The table below lists the electron–phonon coupling constant and density of 11 crystals that contain gallium. All values were calculated with r2SCAN in the unnamed code.

```
crystal            electron–phonon coupling λ  density (g/cm³)
Ga4CuIr (I422)                          1.095            9.621
BaMgGa (P4/nmm)                         0.444            4.178
SrGa2Ag3 (P6/mmm)                       0.717            7.308
TiGa3 (I4/mmm)                          0.232            6.911
SrGa4 (I4/mmm)                          0.347            5.813
NbGaCo2 (P4/mmm)                        0.720            9.188
V2Ga (I4/mmm)                           0.428            6.938
V2GaC (P6_3/mmc)                        0.324            6.471
Zr2GaSb3 (P-4m2)                        0.409            7.558
GaAg (WC type)                          0.683            8.680
Ti2GaC (R-3m)                           0.232            5.421
```

Crystals with a larger electron–phonon coupling constant generally also had a higher density. This did not hold for BaMgGa and TiGa3. The electron–phonon coupling constant of BaMgGa, 0.444, exceeded that of TiGa3, 0.232, but the density of BaMgGa was lower, at 4.178 g/cm³ against 6.911 g/cm³.